Calculated mean nearest-neighbour distance and work function of films that contain germanium

For 13 films that contain germanium, the mean nearest-neighbour distance and work function were calculated with PBEsol using the unnamed plane-wave code, and the results are collected in the table below.

| crystal | crystal structure | film | mean nearest-neighbour distance (Å) | work function (eV) |
|---|---|---|---|---|
| Ni4SiGe(100) | Pmn2_1 | 5.6 Å | 2.3103 | 4.920 |
| GeBi2Te2Se2(10-11) | R-3m | 7.1 Å | 2.7594 | 4.834 |
| NiPtGe2(010) | P2_1/c | 14.8 Å | 2.3871 | 4.673 |
| Si2GeSnC2(100) | Imm2 | 4.7 Å | 2.0019 | 4.669 |
| HfCo4Ge6(100) | I-42m | 9.2 Å | 2.3257 | 4.563 |
| Hf2Ge3Sn(100) | – | 8 Å, Sn at the surface | 2.7110 | 4.461 |
| TaWSi2Ge2(010) | – | 8 Å, Ge at the surface | 2.5834 | 4.269 |
| NbGe2(11-20) | P6_222 | 5.8 Å | 2.6193 | 4.215 |
| HfTiSiGe(010) | Pm | 5.5 Å | 2.5293 | 4.007 |
| BaAg2Ge2(100) | – | 9 Å, Ag at the surface | 2.7198 | 3.741 |
| ThGe2(001) | Cmcm | 6.0 Å | 2.7127 | 3.686 |
| Th2SiGe(010) | – | 12 Å, Th at the surface | 2.8310 | 3.448 |
| BaMg2Ge2(100) | – | 9 Å, Mg at the surface | 2.7914 | 3.198 |

Th2SiGe(010) tops the table for mean nearest-neighbour distance with 2.8310 Å, while Si2GeSnC2(100) comes last with 2.0019 Å. As a rule, though not in every case, the work function is smaller where the mean nearest-neighbour distance is larger. The tendency does not hold for GeBi2Te2Se2(10-11) and HfTiSiGe(010). The mean nearest-neighbour distance is 2.7594 Å for GeBi2Te2Se2(10-11) and 2.5293 Å for HfTiSiGe(010), while the work function is 4.834 eV and 4.007 eV respectively, so the work function of GeBi2Te2Se2(10-11) is larger. For GeBi2Te2Se2(10-11), the mean nearest-neighbour distance is 2.7594 Å and the work function 4.834 eV. For BaMg2Ge2(100), the figures are 2.7914 Å and 3.198 eV, so a similar mean nearest-neighbour distance comes with a clearly different work function.